The table lists the minimum direct gap, ionisation energy, electron affinity and surface energy relative to the bulk and H2 of 8 films with (11-20) faces that contain tin, calculated with r2SCAN in the unnamed plane-wave code.

| crystal | crystal structure | film | minimum direct gap (eV) | ionisation energy (eV) | electron affinity (eV) | surface energy against bulk and H2 (J/m²) |
|---|---|---|---|---|---|---|
| GeSn3(11-20) | P3m1 | 9.1 Å, H-capped | 1.05 | 4.8 | 3.8 | 0.41 |
| Ge2Sn(11-20) | P3m1 | 8.5 Å, H-capped | 1.14 | 4.6 | 3.6 | 0.35 |
| Ge3Sn(11-20) | P3m1 | 4.2 Å, H-capped | 3.15 | 5.5 | 2.7 | 0.32 |
| GeSn(11-20) | P3m1 | 8.6 Å, H-capped | 0.76 | 4.6 | 3.8 | 0.30 |
| SiGe3Sn2(11-20) | P3m1 | 8.4 Å, H-capped | 1.40 | 4.6 | 3.5 | 0.27 |
| Si2Ge3Sn(11-20) | P3m1 | 4.1 Å, H-capped | 2.30 | 5.1 | 2.8 | 0.22 |
| Si2GeSn(11-20) | P3m1 | 4.1 Å, H-capped | 3.38 | 5.6 | 2.5 | 0.21 |
| Si3Sn(11-20) | P3m1 | 10.0 Å, H-capped | 1.80 | 4.7 | 3.3 | 0.09 |

Crystals with a larger minimum direct gap tend to have a smaller electron affinity. The minimum direct gap ranges from 0.76 eV for GeSn(11-20) to 3.38 eV for Si2GeSn(11-20).